For 7 films with (010) faces that contain silicon, we calculated the work function and density of states near the Fermi level with WC, using SIESTA 5.4.2. The results are given below. Structural relaxation had been carried out with PBE before the present calculations.

| crystal | crystal structure | film | work function (eV) | DOS within 0.2 eV of the Fermi level (states/eV per atom) |
|---|---|---|---|---|
| TiVCo2Si2(010) | P2_1/m | 7.3 Å | 4.359 | 1.18 |
| VWSi2Ge2(010) | Cmmm | 12.0 Å | 4.410 | 0.53 |
| HfTiSi2(010) | P2_1/m | 5.6 Å | 3.811 | 0.51 |
| TiSi(010) | Cmmm | 6.3 Å | 3.402 | 0.76 |
| Ni2SiGe(010) | P2_1/m | 5.1 Å | 4.417 | 0.54 |
| K2SiPbTe4(010) | C2/m | 10.5 Å | 3.752 | 0.35 |
| LaSi(010) | Pnma | 6.0 Å | 2.727 | 1.09 |

Across these crystals, the work function does not follow the density of states near the Fermi level in any clear way. Ni2SiGe(010) has the largest work function in the table, and LaSi(010) has the smallest work function.